**Table of calculated volume per atom and formation energy for crystals that contain indium**

Calculations with PBEsol in VASP were carried out for 19 crystals that contain indium. The table gives the resulting volume per atom and formation energy. The mean atomic mass listed in the table is not a result of the calculations but follows directly from the chemical formula. Calculations of this kind do not establish whether all of these crystals can be synthesised, and some of them exist only on paper.

```
crystal              mean atomic mass (u)  volume per atom (Å³)  formation energy (eV/atom)
InAg (Fd-3m)                        111.3                  20.3                        0.09
Ga2In3Sb5 (Cm)                      109.3                  32.1                       -0.08
Ga4InSb4P (Cm)                       91.2                  27.8                       -0.12
In4SbAs3 (P-43m)                    100.7                  29.8                       -0.15
Ga3In3Sb2As4 (Cm)                    91.4                  27.3                       -0.16
Al4InSb4P (I-4)                      74.1                  28.1                       -0.17
Al3In2Sb3As2 (Cm)                    82.6                  28.4                       -0.17
AlIn2SbP2 (Imm2)                     73.4                  26.5                       -0.18
In4As3P (Pc)                         89.4                  27.5                       -0.19
AlGaInSbAs2 (Pm)                     80.5                  26.5                       -0.20
In3AgSbAsSe2 (Pmm2)                 100.9                  29.4                       -0.23
AlIn5As2P4 (Pmm2)                    72.9                  25.4                       -0.25
AlGaInP3 (Pm)                        50.7                  21.9                       -0.38
Ta4AlInC2 (P-6m2)                   111.2                  14.7                       -0.51
In2Au2Se3O3 (C2)                     90.8                  18.5                       -0.52
Al4Ga3InN8 (Pm)                      34.0                  11.4                       -0.96
GaInCd3O6 (R3m)                      56.2                  14.4                       -1.23
YSc2InN4 (Pmm2)                      43.7                  12.3                       -1.43
Y2Sc5InN8 (Pm)                       39.3                  12.1                       -1.71
```

At the two ends of the range in volume per atom are Al4Ga3InN8, with 11.4 Å³, and Ga2In3Sb5, with 32.1 Å³. Crystals with a larger volume per atom tend to have a higher formation energy as well, although the relation is not strict. One departure from the trend concerns In3AgSbAsSe2 and InAg. With a volume per atom of 29.4 Å³, In3AgSbAsSe2 lies above InAg at 20.3 Å³, but its formation energy, -0.23 eV/atom, is lower than that of InAg, 0.09 eV/atom. Among the crystals in the table, 3 contain nitrogen. Their mean volume per atom is 11.9 Å³, while that of the rest is 24.9 Å³.